All mean nearest-neighbour distance, density, bulk modulus and formation energy values for the 17 crystals of space group I-4 that contain tellurium below were calculated in UPET 0.3.1 at the PET-OMat-S level.

```
crystal      mean nearest-neighbour distance (Å)  density (g/cm³)  bulk modulus (GPa)  formation energy (eV/atom)
MnCuAgSiTe4                                 2.63            5.427                45.3                     -0.0936
ZnAu2GeTe4                                  2.70            6.986                44.5                     -0.1567
BeCu2GeTe4                                  2.52            5.706                51.2                     -0.1691
ZnAg2SiTe4                                  2.64            5.537                41.3                     -0.1963
AlInCu2Te4                                  2.64            5.475                45.8                     -0.3105
Be4HgTe5                                    2.50            5.812                51.3                     -0.3129
AlGaCu2Te4                                  2.61            5.424                48.7                     -0.3142
MgCu2SnTe4                                  2.66            5.281                41.9                     -0.3173
AlGaAg2Te4                                  2.70            5.407                41.1                     -0.3304
ZnGaInTe4                                   2.71            5.409                27.0                     -0.3882
Zn2CdHgTe4                                  2.73            6.028                37.9                     -0.3884
Cd4HgTe5                                    2.87            5.861                33.8                     -0.3994
Zn4HgTe5                                    2.70            5.920                40.9                     -0.4086
LiIn2AgTe4                                  2.80            5.135                27.1                     -0.4747
NaAl2AgTe4                                  2.72            4.342                32.6                     -0.5139
MgZnCd2Te4                                  2.75            5.026                35.8                     -0.5665
Li2AlGaTe4                                  2.68            4.195                27.2                     -0.6837
```

The bulk modulus is highest for Be4HgTe5, at 51.3 GPa, and lowest for ZnGaInTe4, at 27.0 GPa. The bulk modulus and the mean nearest-neighbour distance tend to move in opposite directions: where the bulk modulus is higher, the mean nearest-neighbour distance is mostly smaller.

Zn2CdHgTe4 and Li2AlGaTe4 go against this: Zn2CdHgTe4 has the higher bulk modulus of the two (37.9 GPa against 27.2 GPa), yet its mean nearest-neighbour distance is larger (2.73 Å against 2.68 Å). Among the 5 crystals that contain copper, the bulk modulus averages 46.6 GPa, whereas the others give a mean of 36.7 GPa.